# Crystals that contain phosphorus: calculated mean nearest-neighbour distance, shear modulus and maximum zone-centre phonon frequency without LO shift

The following table summarises the mean nearest-neighbour distance, shear modulus and maximum zone-centre phonon frequency without LO shift obtained so far for 16 crystals that contain phosphorus. Every value comes from a calculation with MACE-MPA-0+D3(BJ), run in MACE.

| crystal | structure | mean nearest-neighbour distance (Å) | shear modulus (GPa) | max. phonon at Γ, no LO shift (cm⁻¹) |
|---|---|---|---|---|
| In8As7P | I-42m | 2.6224 | 21.4 | 315.1 |
| GePTe3 | R-3 | 2.6136 | 13.7 | 262.0 |
| In3AsP2 | P6_3mc | 2.5743 | 25.1 | 334.1 |
| GaIn7As2P6 | Pm | 2.5225 | 27.0 | 343.4 |
| ZrTiP2Cl2 | Pm | 2.5004 | 12.3 | 329.6 |
| Al2Ga4Sb3P3 | Pmm2 | 2.4464 | 34.0 | 407.4 |
| Ga4SbAs2P | P3m1 | 2.4460 | 33.2 | 361.6 |
| ZnSnAsP | I2_12_12_1 | 2.4373 | 29.2 | 323.6 |
| Al2Ga3As4P | R3m | 2.4266 | 37.5 | 358.8 |
| Ga6SbAsP4 | Cm | 2.3877 | 41.3 | 370.1 |
| Al4Ga2As3P3 | Pm | 2.3801 | 38.8 | 424.1 |
| Al8AsP7 | Cm | 2.3593 | 42.9 | 432.7 |
| Al6GaP7 | R3m | 2.3552 | 43.0 | 462.2 |
| Al3BP2N2 | P-4m2 | 1.9455 | 71.7 | 640.1 |
| B2PN | P-6m2 | 1.6542 | 49.9 | 1306.9 |
| MgSiP2O8 | Amm2 | 1.5946 | 72.7 | 1229.1 |

Of all the entries, MgSiP2O8 shows the highest shear modulus, namely 72.7 GPa, and ZrTiP2Cl2 the lowest, namely 12.3 GPa. The table suggests that a higher shear modulus goes, more often than not, with a smaller mean nearest-neighbour distance. Against this trend, In8As7P combines a higher shear modulus than ZrTiP2Cl2 (21.4 GPa versus 12.3 GPa) with a mean nearest-neighbour distance that is larger (2.6224 Å versus 2.5004 Å). With a shear modulus of 34.0 GPa against 29.2 GPa for ZnSnAsP, Al2Ga4Sb3P3 too has the higher shear modulus of its pair, and yet its mean nearest-neighbour distance, at 2.4464 Å, is larger than the 2.4373 Å found for ZnSnAsP. On average, the shear modulus is 24.5 GPa among the 3 crystals that contain indium, compared with 40.0 GPa among the rest of the table.